The table lists the calculated minimum direct gaps of 7 crystals that contain tin, obtained at the HSE06@PBE level with GPAW. All crystal structures had been relaxed beforehand using r2SCAN. No calculation was needed for the mean atomic mass, which followed from each formula.

```
crystal             mean atomic mass (u)  minimum direct gap (eV)
SnPb2Te2Se (P-3m1)                144.55                      0.7
SiGe2Sn3N8 (Pm)                    45.82                      2.3
SnO2 (Cc)                          50.24                      3.9
SrSnO3 (P6_3mc)                    50.87                      4.1
SnSiO4 (P321)                      35.13                      4.1
SnSe2O6 (Pa-3)                     41.41                      4.7
Al2Ga2SnO8 (C2/m)                  33.85                      4.8
```

The largest minimum direct gap belonged to Al2Ga2SnO8 (4.8 eV), the smallest to SnPb2Te2Se (0.7 eV). Where the mean atomic mass was higher, the minimum direct gap was usually smaller. The tendency did not hold for SrSnO3 and SiGe2Sn3N8. Although SrSnO3 had the higher mean atomic mass, 50.87 u against 45.82 u, its minimum direct gap was larger (4.1 eV against 2.3 eV).

Not all of these crystals were necessarily makeable, and calculations like these could not tell. Some existed only on paper.